VASP was used with PBEsol for all entries. The table holds mean nearest-neighbour distance, work function and density of states near the Fermi level. It covers 7 films that contain bismuth.

| crystal | crystal structure | film | mean nearest-neighbour distance (Å) | work function (eV) | DOS within 0.2 eV of the Fermi level (states/eV per atom) |
|---|---|---|---|---|---|
| Ba2Bi(100) | I4/mmm | 7.8 Å | 3.534 | 2.6 | 0.855 |
| InNi2Bi(100) | Pmn2_1 | 8.0 Å | 2.546 | 4.3 | 0.649 |
| MnGaFeBi(100) | Pmn2_1 | 8.2 Å | 2.504 | 4.3 | 0.673 |
| InBi(10-10) | NiAs type | 7.2 Å | 3.095 | 4.3 | 0.515 |
| PdBi(11-20) | NiAs type | 8.5 Å | 2.753 | 4.4 | 0.510 |
| Al2BiSb(110) | – | 8 Å, Bi at the surface | 2.790 | 4.5 | 0.353 |
| ZnSiBiAs(11-20) | R3m | 6.2 Å | 2.441 | 4.8 | 0.477 |

ZnSiBiAs(11-20) has the largest work function in the table, at 4.8 eV. Ba2Bi(100) has the smallest, at 2.6 eV. The density of states near the Fermi level tends to go against the work function. Crystals whose work function is larger mostly have a density of states near the Fermi level that is lower. ZnSiBiAs(11-20) and Al2BiSb(110) break this trend. ZnSiBiAs(11-20) has the larger work function of the two, 4.8 eV against 4.5 eV. Yet its density of states near the Fermi level is higher: 0.477 states/eV per atom against 0.353 states/eV per atom.